Crystals that contain sulfur: minimum direct gaps

The table below gives the minimum direct gaps of 7 crystals that contain sulfur, calculated with r2SCAN+D4 in VASP. The calculations used crystal structures that had previously been relaxed with PBEsol. The mean atomic mass is simply derived from the formula and is not a calculated result.

```
crystal     structure  mean atomic mass (u)  minimum direct gap (eV)
Mg3CdSe2S2       Cmm2                 50.92                     2.79
LiCdPS4           I-4                 39.79                     3.48
AlGaS3             Cm                 38.58                     1.76
Na6LiAgS4        C2/m                 31.75                     3.18
Na6LiCuS4        C2/m                 28.06                     2.87
LiBePS4           I-4                 25.02                     3.34
NaLi2S3          Amm2                 22.18                     1.92
```

The minimum direct gap does not follow the mean atomic mass in any clear way here. The minimum direct gap is largest for LiCdPS4 and smallest for AlGaS3, at 3.48 eV and 1.76 eV.